We calculate the Fermi velocity and density of states near the Fermi level of 7 crystals of two elements with r2SCAN in Quantum ESPRESSO and collect the values in the table below. The structures come from a prior relaxation with PBE. The formula alone fixes the mean atomic mass, so it is not a calculated result.

```
crystal    structure  mean Fermi velocity (×10⁵ m/s)  DOS within 0.2 eV of the Fermi level (states/eV per atom)  mean atomic mass (u)
IrRu          P4/mmm                            6.98                                                        0.9                   147
NbW             Cmmm                            7.09                                                        0.7                   138
ZnAu       CsCl type                           15.21                                                        0.2                   131
NiPd          P4/mmm                            3.02                                                        1.4                    83
ZnAl            R-3m                           14.59                                                        0.3                    46
NiS        NiAs type                            3.47                                                        0.6                    45
VSi      zinc blende                            1.47                                                        1.3                    40
```

ZnAu shows the lowest density of states near the Fermi level, 0.2 states/eV per atom, and NiPd the highest, 1.4 states/eV per atom. The table shows a tendency for the Fermi velocity to decrease as the density of states near the Fermi level increases. Compare IrRu with NiS: IrRu has the higher density of states near the Fermi level (0.9 states/eV per atom versus 0.6 states/eV per atom) but the higher Fermi velocity (6.98 ×10⁵ m/s versus 3.47 ×10⁵ m/s).